## Outward shift of the neighbours and defect formation energy of point defects in crystals that contain ruthenium

Calculated values of outward shift of the neighbours and defect formation energy for 8 point defects in crystals that contain ruthenium follow. All runs used SevenNet-l3i5 in SevenNet.

```
crystal	crystal structure	defect	mean outward shift of neighbours (Å)	defect formation energy (eV)
LiRuSn4	I4/mcm	Li-on-Ru antisite, cell of 24 atoms	0.06	0.62
PdRuSi4	R-3m	Si vacancy (4-fold site), cell of 23 atoms	0.05	0.81
Al2NiRu	Heusler	Ru vacancy, cell of 31 atoms	-0.01	0.94
RuSb2	Pnnm	Ru vacancy, cell of 23 atoms	-0.07	0.96
Ru	fcc	Ru vacancy, cell of 26 atoms	-0.02	1.70
RuTeSe	Pmn2_1	Ru-on-Se antisite, cell of 24 atoms	-0.06	2.93
RuO2	P4_2/mnm	O vacancy, cell of 23 atoms	-0.06	3.38
IrRuO4	P-42_1m	O vacancy (next to 2 Ir and 1 Ru), cell of 23 atoms	-0.08	3.53
```

The defect formation energy ranges from 0.62 eV for the Li-on-Ru antisite in LiRuSn4 to 3.53 eV for the O vacancy in IrRuO4. As a rule, a larger outward shift of the neighbours goes with a lower defect formation energy in this table. The Ru-on-Se antisite in RuTeSe runs against this: its outward shift of the neighbours is larger than that of the Ru vacancy in RuSb2 (−0.06 Å against −0.07 Å), but its defect formation energy is higher (2.93 eV against 0.96 eV). The defects are neutral, and their energies are for atoms exchanged with the pure elements.